The table lists distance to the site's neighbours, change in volume per atom and density of states near the Fermi level for 10 point defects in crystals that contain nitrogen, calculated with PBE in the unnamed code.

| crystal | crystal structure | defect | mean distance to neighbours (Å) | change in volume (%) | DOS within 0.4 eV of the Fermi level (states/eV per atom) |
|---|---|---|---|---|---|
| Ta2VN3 | P3 | 8.33% Ti | 2.15 | -0.67 | 0.17 |
| NbMoN2 | Pmm2 | 6.25% C | 2.21 | 0.17 | 0.37 |
| HfN | rock salt | 6.25% Zr | 2.31 | 0.22 | 0.30 |
| TaW2Mo2N5 | P-6m2 | Nb-doped, cell of 40 atoms | 2.21 | 0.26 | 0.49 |
| HfTi2N3 | P2/m | O-doped, cell of 24 atoms | 2.25 | 0.29 | 0.42 |
| Zr3CN | R3c | S-doped, cell of 30 atoms | 2.48 | 2.28 | 0.57 |
| HfTi4N5 | R-3m | Pb-doped, cell of 40 atoms | 2.40 | 2.30 | 0.40 |
| ZrHf5TiN7 | R3m | 6.67% Bi | 2.46 | 2.42 | 0.33 |
| Zr2Hf2NbN5 | R3m | P-doped, cell of 40 atoms | 2.46 | 2.63 | 0.32 |
| ZrTi2N3 | I4/mmm | Pb-doped, cell of 30 atoms | 2.42 | 4.71 | 0.39 |

Crystals whose distance to the site's neighbours is larger tend to have a larger change in volume per atom as well. This does not hold for S-doped Zr3CN and Pb-doped ZrTi2N3. Although S-doped Zr3CN has the larger distance to the site's neighbours (2.48 Å against 2.42 Å), its change in volume per atom of 2.28 % is smaller than the 4.71 % of Pb-doped ZrTi2N3.